The table below lists the mean nearest-neighbour distance and formation energy of 11 crystals that contain nickel, which I calculated with LDA in SIESTA 5.4.2. Unlike the other columns, the mean atomic mass was not calculated but obtained from the formula.

| crystal | structure | mean nearest-neighbour distance (Å) | formation energy (eV/atom) | mean atomic mass (u) |
|---|---|---|---|---|
| MnNiAs2O6 | R3m | 1.886 | −1.358 | 35.95 |
| CoNiSi4 | C2/m | 2.280 | −0.576 | 38.33 |
| CoNiPt2Si4 | Pm | 2.291 | −0.699 | 77.52 |
| NiRuSi4 | C2/m | 2.311 | −0.452 | 45.35 |
| NiIr2Si6 | Immm | 2.361 | −0.541 | 67.96 |
| CoNiCuIr | P3m1 | 2.441 | 0.112 | 93.35 |
| Ni2Pd4Ge3 | Amm2 | 2.461 | −0.389 | 84.55 |
| NiAgPdSn | P3m1 | 2.481 | 0.130 | 97.92 |
| CoNiPt2 | Cmmm | 2.580 | −0.048 | 126.95 |
| NiAg4 | I4/m | 2.730 | 0.164 | 98.03 |
| NiAuSn6Bi2 | P2 | 2.731 | −0.060 | 138.59 |

In general, the mean atomic mass is higher where the mean nearest-neighbour distance is larger, though not in every case. For NiRuSi4 and CoNiPt2Si4, the trend is reversed: NiRuSi4 has the larger mean nearest-neighbour distance of the two (2.311 Å and 2.291 Å), but the mean atomic mass of NiRuSi4 (45.35 u) is lower than that of CoNiPt2Si4 (77.52 u). I obtain the largest mean nearest-neighbour distance for NiAuSn6Bi2, with 2.731 Å, and the smallest for MnNiAs2O6, with 1.886 Å.